We compute the densities of 6 crystals that contain sulfur with revPBE+D3, using VASP, and collect the results in the table. Unlike the other columns, the mean atomic mass depends only on the formula.

```
crystal  structure  density (g/cm³)  mean atomic mass (u)
Li2FeS2      P-3m1            3.026                 26.77
ZnS         P6_3mc            4.198                 48.72
ZnS       wurtzite            4.198                 48.72
TaS2     CdI2 type            7.058                 81.69
PtS2     CdI2 type            8.679                 86.40
EuS      rock salt            6.272                 92.01
```

The density ranges from 3.026 g/cm³ for Li2FeS2 to 8.679 g/cm³ for PtS2. Crystals with a higher mean atomic mass mostly have a higher density as well. EuS and TaS2 run against this tendency: EuS has the higher mean atomic mass of the two (92.01 u against 81.69 u), yet its density, 6.272 g/cm³, is lower than that of TaS2, 7.058 g/cm³. EuS has heavier atoms than TaS2, yet it is less dense. Each atom occupies 24.36 Å³ on average, compared with 19.22 Å³ in TaS2, and this accounts for the difference.